Change in volume per atom and density of states near the Fermi level of point defects in crystals that contain copper

For 15 point defects in crystals that contain copper, the change in volume per atom and density of states near the Fermi level were computed at the PBEsol level with VASP. The results are collected in the table.

| crystal | crystal structure | defect | change in volume (%) | DOS within 0.4 eV of the Fermi level (states/eV per atom) |
|---|---|---|---|---|
| Al4Cu | I4/mmm | 25% Ge | 3.18 | 0.39 |
| AlCu3Ag4 | Pmm2 | 25% Cd | 2.54 | 0.31 |
| SrCu2Sb2 | Cmme | Zn-doped, cell of 30 atoms | 0.60 | 0.24 |
| CuAg | R-3m | Zn-doped, cell of 32 atoms | 0.45 | 0.30 |
| CoCuSn2 | P-3m1 | 16.7% Zn | 2.10 | 0.59 |
| Al3CuAg | P3m1 | Pb-doped, cell of 30 atoms | 2.99 | 0.30 |
| CoCu | R-3m | 25% Al | 2.80 | 0.84 |
| CuAgSn | I4/mmm | 10% Zn | -1.70 | 0.32 |
| ZnCuO2 | P3m1 | 25% Bi | 7.20 | 0.54 |
| Al2Cu | antifluorite | Mn-doped, cell of 24 atoms | 0.61 | 0.37 |
| CuAg5Ge2 | Pmm2 | 12.5% Zn | -0.69 | 0.26 |
| SrCuP | P6_3/mmc | Sn-doped, cell of 24 atoms | 3.74 | 0.20 |
| Al8CuPt3 | Cmmm | Pb-doped, cell of 24 atoms | 2.93 | 0.37 |
| Al2CuRh | Pmm2 | Zn-doped, cell of 24 atoms | 1.08 | 0.31 |
| Cu | fcc | Fe-doped, cell of 27 atoms | -0.27 | 0.48 |

The density of states near the Fermi level and the change in volume per atom do not appear to be related in any clear way here. Among the crystals listed, CoCu with 25% Al has the highest density of states near the Fermi level, at 0.84 states/eV per atom, and Sn-doped SrCuP the lowest, at 0.20 states/eV per atom.